Substitution energy and change in volume per atom of point defects in crystals that contain tellurium

This page collects the calculated substitution energy and change in volume per atom of 8 point defects in crystals that contain tellurium, obtained with r2SCAN in the unnamed plane-wave code.

| crystal | crystal structure | defect | substitution energy (eV) | change in volume (%) |
|---|---|---|---|---|
| Mg4TeS3 | Pm | Sb-doped, cell of 32 atoms | 2.312 | -0.1 |
| MnCd3Te4 | Pmm2 | Sb-doped, cell of 32 atoms | 1.717 | -0.3 |
| Cd5Hg2Te6Se | Imm2 | Sb-doped, cell of 28 atoms | 1.573 | -0.3 |
| GaCuTe2 | R3m | Pb-doped, cell of 28 atoms | 1.093 | 5.8 |
| NiTe | NiAs type | Ga-doped, +0.5% biaxial strain in the (0001) plane, cell of 32 atoms | 0.841 | 1.1 |
| PdTe | NiAs type | I-doped, cell of 32 atoms | 0.464 | 0.8 |
| Cd4TeS3 | R-3m | In-doped, cell of 32 atoms | 0.047 | 0.7 |
| ThSbTe | P4/nmm | Y-doped, cell of 24 atoms | -0.500 | -0.7 |

Across these crystals, change in volume per atom and substitution energy do not follow each other in any clear way. Sb-doped Mg4TeS3 has the highest substitution energy in the table, 2.312 eV, and Y-doped ThSbTe the lowest substitution energy, -0.500 eV. The energies given are for neutral defects whose atoms are exchanged with the pure elements.